Results for point defects in crystals that contain arsenic: distance to the site's neighbours and change in volume per atom

The following table holds results for 8 point defects in crystals that contain arsenic, namely their distance to the site's neighbours and change in volume per atom. These were computed with PET-OMAD-S in UPET 0.3.1.

| crystal | crystal structure | defect | mean distance to neighbours (Å) | change in volume (%) |
|---|---|---|---|---|
| SrPd2As2 | I4/mmm | Ba-doped, cell of 25 atoms | 3.385 | 1.2 |
| Al5Sb2As3 | C2 | Te-doped, cell of 30 atoms | 2.721 | −0.1 |
| GaAs | Pa-3 | Sn-doped, cell of 32 atoms | 2.633 | 1.2 |
| AlGaAsN | Pmm2 | 12.5% C | 2.004 | 0.3 |
| MgGeAs2 | I-42d | Be-doped, cell of 40 atoms | 2.320 | −2.1 |
| Ga5AsP2N2 | R3m | Si-doped, cell of 30 atoms | 2.389 | 3.7 |
| GaAlAs2 | C2 | 16.7% Zn | 2.437 | 0.0 |
| Ga4In2AsP5 | Pm | 10% Ge | 2.423 | 1.1 |

At 3.7 %, the change in volume per atom of Si-doped Ga5AsP2N2 is the largest in this set, while Be-doped MgGeAs2 has the smallest change in volume per atom, −2.1 %. In this table, the distance to the site's neighbours and the change in volume per atom show no clear relation to each other. Among the crystals, 5 contain gallium. Their mean change in volume per atom is 1.3 %, compared with −0.3 % for the remaining ones.